**Computed mean nearest-neighbour distance and surface energy for films with (11-20) faces**

This table gathers 14 films with (11-20) faces and gives the mean nearest-neighbour distance and surface energy of each, as MACE-MPA-0 predicts them in MACE 0.3.16.

| crystal | crystal structure | film | mean nearest-neighbour distance (Å) | surface energy (J/m²) |
|---|---|---|---|---|
| ZnSiN2(11-20) | R3m | 6.2 Å | 1.7589 | 1.01 |
| Si5C3(11-20) | P3m1 | 6.3 Å | 1.8514 | 1.58 |
| CaAlInO4(11-20) | R3m | 5.1 Å | 1.9575 | 0.75 |
| LaGaO3(11-20) | R-3c | 8.4 Å | 2.0341 | 0.95 |
| MoN(11-20) | WC type | 7.1 Å | 2.0881 | 2.08 |
| Al3B2As3P2(11-20) | R3m | 5.6 Å | 2.1232 | 0.48 |
| Ge3Sn2C(11-20) | P3m1 | 3.9 Å | 2.2451 | 0.58 |
| Al2Co(11-20) | CdI2 type | 6.9 Å | 2.3619 | 1.57 |
| Sr2N(11-20) | R-3m | 7.6 Å | 2.3855 | 0.52 |
| FeCo6(11-20) | R-3m | 6.1 Å | 2.4115 | 2.48 |
| NbS(11-20) | NiAs type | 4.9 Å | 2.4509 | 1.00 |
| Li2Si(11-20) | R-3m | 6.5 Å | 2.4795 | 0.63 |
| GaInSb2(11-20) | R3m | 6.8 Å | 2.7091 | 0.39 |
| AgAu2Pd(11-20) | P-6m2 | 5.8 Å | 2.7852 | 1.01 |

AgAu2Pd(11-20) has the largest mean nearest-neighbour distance in the table, 2.7852 Å, while ZnSiN2(11-20) has the smallest, 1.7589 Å. The mean nearest-neighbour distances scatter without a clear trend when we order the crystals by surface energy. ZnSiN2(11-20) and NbS(11-20) have nearly the same surface energy, 1.01 J/m² and 1.00 J/m², but clearly different mean nearest-neighbour distances, 1.7589 Å and 2.4509 Å.